### Calculated band gap and density of crystals that contain gallium

In Quantum ESPRESSO 7.5, with PBEsol, the band gap and density were calculated for 7 crystals that contain gallium, and the table reports the results.

```
crystal,structure,band gap (eV),density (g/cm³)
Ga3In2As3N2,C2,0.0,6.0
Ga4AsPN2,Pm,0.0,5.4
AlGa3In4N8,P3m1,0.0,6.3
GaCuO2,Pna2_1,0.2,5.9
Al4GaAs5,R3m,1.2,4.0
GaAlP2,Pmc2_1,1.3,3.2
Sr2TaGaO6,I4/m,4.2,7.1
```

In this table, the band gap and the density show no clear relation. The 3 crystals that contain aluminium have a mean density of 4.5 g/cm³, the others one of 6.1 g/cm³.

Whether every one of these crystals can actually be made is not something these calculations can show. Some of them exist only on paper.